Crystals of space group R-3m compared by volume per atom, formation energy and density of states near the Fermi level

Using VASP and PBE, I worked out the volume per atom, formation energy and density of states near the Fermi level of 13 crystals of space group R-3m. The results are gathered in the table.

| crystal | volume per atom (Å³) | formation energy (eV/atom) | DOS within 0.2 eV of the Fermi level (states/eV per atom) |
|---|---|---|---|
| Zn4GaHgOs2 | 15.18 | 0.3955 | 0.42 |
| Zn4GaInOs2 | 15.29 | 0.3697 | 0.52 |
| Mn2CdFe4Sn | 13.95 | 0.2928 | 1.28 |
| In2Ni3Cu3 | 13.72 | −0.0051 | 0.54 |
| Cu3Pt2 | 13.70 | −0.0563 | 0.48 |
| Mg2ZnCu3 | 14.97 | −0.1755 | 0.40 |
| Al4Ni | 14.94 | −0.1870 | 0.39 |
| Pd3GePb2 | 19.66 | −0.2529 | 0.52 |
| VFeN2 | 8.31 | −0.3580 | 0.86 |
| Ta4NbC5 | 11.24 | −0.6414 | 0.35 |
| Ti2Ta2VC5 | 10.39 | −0.7246 | 0.34 |
| HfNb4C2N3 | 11.21 | −0.9399 | 0.41 |
| ZrHf3N4 | 11.78 | −1.7611 | 0.30 |

Crystals with a larger volume per atom mostly turn out to have a higher formation energy as well. Pd3GePb2 and Mn2CdFe4Sn break the pattern. With 19.66 Å³, Pd3GePb2 has the larger volume per atom (against 13.95 Å³ for Mn2CdFe4Sn), while its formation energy of −0.2529 eV/atom is lower than the 0.2928 eV/atom of Mn2CdFe4Sn.

Likewise, ZrHf3N4 has a larger volume per atom than VFeN2 (11.78 Å³ and 8.31 Å³), while the formation energy of ZrHf3N4, −1.7611 eV/atom, is lower than the −0.3580 eV/atom of VFeN2. The 3 crystals that contain nitrogen average 10.43 Å³ in volume per atom. The remaining ones average 14.30 Å³. The volumes per atom range from 8.31 Å³ for VFeN2 up to 19.66 Å³ for Pd3GePb2.